Survey of density and lattice parameter a across crystals of space group Im-3

The table below lists the density and lattice parameter a of 6 crystals of space group Im-3, calculated with revTPSS in VASP 6.6.1. The mean atomic mass is determined by the formula of each crystal and is therefore independent of the calculations.

\begin{tabular}{lrrr}
\hline
crystal & mean atomic mass (u) & density (g/cm³) & a (Å) \\
\hline
IrSb3 & 139 & 9.277 & 9.276 \\
RhSb3 & 117 & 7.854 & 9.252 \\
NbAl12 & 32 & 3.149 & 7.602 \\
TaAl12 & 39 & 3.820 & 7.599 \\
TiAl12 & 29 & 2.833 & 7.581 \\
Al12W & 39 & 3.950 & 7.529 \\
\hline
\end{tabular}

For most pairs of crystals in the table, the one with the higher density also has the higher mean atomic mass. The density ranges from 2.833 g/cm³ for TiAl12 to 9.277 g/cm³ for IrSb3.